The table below lists the ionisation energy, electron affinity and minimum direct gap of 9 films that contain antimony, all calculated with revPBE in GPAW 26.7.0. Keep in mind that the geometries come from an earlier relaxation with PBEsol.

```
crystal	crystal structure	film	ionisation energy (eV)	electron affinity (eV)	minimum direct gap (eV)
In3Sb2As(11-20)	P3m1	9.0 Å	4.449	3.566	0.88
Ga2SbAs(11-20)	R3m	10.4 Å	4.462	3.883	0.63
Al6SbAs5(10-10)	P31m	18.3 Å	5.052	3.719	1.46
Ga2InSbP2(11-20)	P3m1	6.1 Å	4.784	4.521	0.27
Al3SbAsP(010)	Cm	8.2 Å	5.106	4.019	1.28
In3SbP2(11-20)	P3m1	8.6 Å	4.736	3.574	1.16
AlGaSbP(11-20)	R3m	8.2 Å	4.941	4.023	1.21
Al2SbP(11-20)	P3m1	8.2 Å	5.036	3.748	1.29
Na3Sb(0001)	P6_3/mmc	14.2 Å	2.688	2.043	0.64
```

If we sort by minimum direct gap, Al6SbAs5(10-10) comes out on top with 1.46 eV and Ga2InSbP2(11-20) ends up last with 0.27 eV. Now compare ionisation energy with minimum direct gap. On the whole, the crystals with a higher ionisation energy are also the ones whose minimum direct gap is larger. An exception appears with Ga2InSbP2(11-20) and In3Sb2As(11-20). Although Ga2InSbP2(11-20) has the higher ionisation energy (4.784 eV against 4.449 eV), its minimum direct gap of 0.27 eV is smaller than the 0.88 eV of In3Sb2As(11-20). Among the crystals, 4 contain aluminium. Their minimum direct gap averages 1.31 eV, and that of the other crystals averages 0.72 eV.